Each row of the table is one of 6 films with (010) faces, and the columns give the ionisation energy, minimum direct gap and electron affinity. All values come from calculations with revTPSS, run in VASP. The calculations use structures that had first been relaxed with PBE.

\begin{tabular}{lrrrrr}
\hline
crystal & crystal structure & film & ionisation energy (eV) & minimum direct gap (eV) & electron affinity (eV) \\
\hline
AlGa2As3(010) & Imm2 & 12.2 Å & 5.2 & 1.3 & 4.2 \\
Cd3TeSeS(010) & Imm2 & 8.9 Å & 5.5 & 1.3 & 4.2 \\
Ga3InAs4(010) & Cm & 4.1 Å & 5.5 & 1.9 & 3.6 \\
YTaO4(010) & C2/c & 16.6 Å & 7.1 & 3.7 & 3.4 \\
ScGaN2(010) & Pmmn & 4.5 Å & 4.0 & 2.2 & 2.1 \\
ZrO2(010) & P2\_1/c & 10.5 Å & 3.5 & 2.2 & 1.3 \\
\hline
\end{tabular}

Looking at the electron affinity and the minimum direct gap side by side, one tends to fall as the other rises. YTaO4(010) and ZrO2(010) go against this tendency. The electron affinity of YTaO4(010) (3.4 eV) is larger than that of ZrO2(010) (1.3 eV), yet its minimum direct gap (3.7 eV) is larger than the minimum direct gap of ZrO2(010) (2.2 eV).